Density and formation energy for a set of crystals that contain arsenic

Below are 12 crystals that contain arsenic with their density and formation energy, all calculated with PBE using the unnamed plane-wave code.

```
crystal       structure  density (g/cm³)  formation energy (eV/atom)
AgAuAs2O6          C2/c            4.740                      -0.755
K2Li2AsBr           R3m            1.993                      -0.746
Al5InSbAs3P2         P1            3.727                      -0.415
Mg6BiSbAs2         Ama2            3.777                      -0.406
AlGa5As6             R3            4.825                      -0.363
AlInAs2            Ima2            4.597                      -0.344
GaInAsP              Cm            4.823                      -0.269
GaIn3AsP3            Cm            4.702                      -0.258
GaIn3As4             Cm            5.275                      -0.241
Al3Ga3Bi2As4         Cm            5.258                      -0.228
Ga2SbAs          Pmc2_1            5.215                      -0.223
AlIn5SbAs3PN         P1            5.231                      -0.133
```

The density ranges from 1.993 g/cm³ for K2Li2AsBr to 5.275 g/cm³ for GaIn3As4. Where the formation energy is higher, the density tends to be higher as well.

Mg6BiSbAs2 breaks this tendency: its formation energy is higher than that of AgAuAs2O6 (-0.406 eV/atom against -0.755 eV/atom), yet its density is lower (3.777 g/cm³ against 4.740 g/cm³). Likewise, GaIn3AsP3 has a higher formation energy than AlGa5As6, -0.258 eV/atom compared with -0.363 eV/atom, and still its density is lower, 4.702 g/cm³ compared with 4.825 g/cm³.